### Reading a table of Poisson's ratio, elastic constant C44 and elastic constant C33 for crystals of space group P6_3/mmc

Each row of the table is one of 6 crystals of space group P6_3/mmc, and the columns give the Poisson's ratio, elastic constant C44 and elastic constant C33. These values were obtained by calculation with PBE in the unnamed plane-wave code.

| crystal | Poisson's ratio | C44 (GPa) | C33 (GPa) |
|---|---|---|---|
| InCuSe2 | 0.395 | 2.88 | 158.7 |
| CuInS2 | 0.384 | 4.67 | 197.0 |
| CuScO2 | 0.346 | 21.00 | 358.0 |
| WMoN2 | 0.265 | 203.38 | 753.8 |
| KBa3Ru2O9 | 0.251 | 26.70 | 51.3 |
| TiMoN2 | 0.224 | 214.23 | 743.7 |

As a rough rule, crystals with a higher Poisson's ratio tend to have a lower elastic constant C44. WMoN2 and KBa3Ru2O9 run against this tendency. WMoN2 has the higher Poisson's ratio of the two (0.265 and 0.251), while its elastic constant C44 is higher (203.38 GPa and 26.70 GPa). Averaged over the 3 crystals that contain copper, the Poisson's ratio is 0.375, compared with 0.247 for the remaining crystals. Start by finding the ends of the range. InCuSe2 has the highest Poisson's ratio in the table, 0.395, and TiMoN2 has the lowest Poisson's ratio, 0.224.